Calculations with r2SCAN+D3(BJ) in GPAW give the mean nearest-neighbour distance, density of states near the Fermi level and Fermi velocity of the 10 crystals that contain silver listed below. Mean atomic masses are given by the formula of each crystal and are not results of the calculations.

| crystal | structure | mean nearest-neighbour distance (Å) | mean atomic mass (u) | DOS within 0.2 eV of the Fermi level (states/eV per atom) | mean Fermi velocity (×10⁵ m/s) |
|---|---|---|---|---|---|
| GaAgTeSe | R3m | 2.55 | 96 | 0.7 | 4.720 |
| AgSe2N | Imm2 | 1.89 | 70 | 0.4 | 5.229 |
| Li3Ag | Fm-3m | 2.75 | 32 | 0.3 | 8.201 |
| LiMg2Ag | Heusler | 2.85 | 41 | 0.3 | 11.058 |
| MgAg | CsCl type | 2.84 | 66 | 0.3 | 13.834 |
| CdAg | CsCl type | 2.87 | 110 | 0.2 | 16.163 |
| Cd2AgAu | Heusler | 2.88 | 132 | 0.2 | 15.195 |
| ZnAg | CsCl type | 2.70 | 87 | 0.2 | 14.747 |
| Zn2AgAu | Heusler | 2.71 | 109 | 0.2 | 15.004 |
| AlAg | WC type | 2.76 | 67 | 0.2 | 10.007 |

The Fermi velocity and the mean nearest-neighbour distance tend to rise together: a higher Fermi velocity usually comes with a larger mean nearest-neighbour distance. ZnAg and AlAg go against the tendency. With 14.747 ×10⁵ m/s against 10.007 ×10⁵ m/s, the Fermi velocity of ZnAg is higher, while its mean nearest-neighbour distance, 2.70 Å, is smaller than that of AlAg, 2.76 Å.